# Calculated substitution energy and change in volume per atom of bromine-doped crystals

Listed below are the substitution energy and change in volume per atom of 6 bromine-doped crystals. The numbers come from calculations with rev-vdW-DF2 as the method and VASP as the code.

```
crystal      crystal structure                                                                defect  substitution energy (eV)  change in volume (%)
Nb2WMoS8                 P-6m2                                            Br-doped, cell of 36 atoms                      -0.3                   0.9
Ge2Sb4Te7Se                 Pm                                            Br-doped, cell of 28 atoms                      -0.2                   0.4
TiSeS                    P-3m1                                            Br-doped, cell of 24 atoms                      -0.2                   2.7
WMoTe4                   P-6m2    Br-doped, +1% biaxial strain in the (0001) plane, cell of 24 atoms                       0.2                   0.3
MoTeSe                   P-3m1  Br-doped, +1.2% biaxial strain in the (0001) plane, cell of 24 atoms                       0.3                  -0.5
WSeS                     P-3m1                                            Br-doped, cell of 24 atoms                       1.3                   0.2
```

In most pairs of crystals, the one with the larger change in volume per atom has the lower substitution energy. Compare Br-doped TiSeS with Br-doped Nb2WMoS8: although Br-doped TiSeS has the larger change in volume per atom, 2.7 % as opposed to 0.9 %, its substitution energy (-0.2 eV) is higher than that of Br-doped Nb2WMoS8 (-0.3 eV). The defect energies are given for neutral defects, with atoms exchanged with the pure elements.